The table lists the work function and density of states near the Fermi level of 16 films with (110) faces, calculated with PBE in CP2K. Geometries come from an earlier relaxation with PBEsol.

```
crystal	crystal structure	film	work function (eV)	DOS within 0.2 eV of the Fermi level (states/eV per atom)
Ti2N(110)	I4_1/amd	4.4 Å	3.15	1.23
ZnRu2Si(110)	P4/mmm	8.2 Å	4.78	1.02
Ti2AlMo(110)	Heusler	8.9 Å	4.46	1.01
Fe(110)	bcc	5.9 Å	4.75	0.97
AlNi2Pt(110)	–	8 Å, Al at the surface	4.68	0.85
AlRu2Mo(110)	Heusler	4.3 Å	4.78	0.61
FeCo2Si(110)	Heusler	7.8 Å	4.64	0.53
MgNi2Sn(110)	Heusler	12.9 Å	4.21	0.51
NbO(110)	Pm-3m	16.8 Å	3.23	0.50
CoSi2(110)	fluorite	5.6 Å	4.90	0.50
MnAl2Pt3(110)	–	13 Å, Mn at the surface	4.73	0.48
SnSb(110)	rock salt	12.9 Å	4.36	0.42
Nb5CN4(110)	I4/m	19.7 Å	3.27	0.39
Al4Pt(110)	I4/m	8.8 Å	4.35	0.39
WSi2(110)	I4/mmm	20.4 Å	4.41	0.33
MoB4(110)	Immm	10.1 Å	5.02	0.24
```

Across these crystals, the work function does not follow the density of states near the Fermi level in any clear way. Of all entries, MoB4(110) shows the largest work function (5.02 eV) and Ti2N(110) the smallest work function (3.15 eV).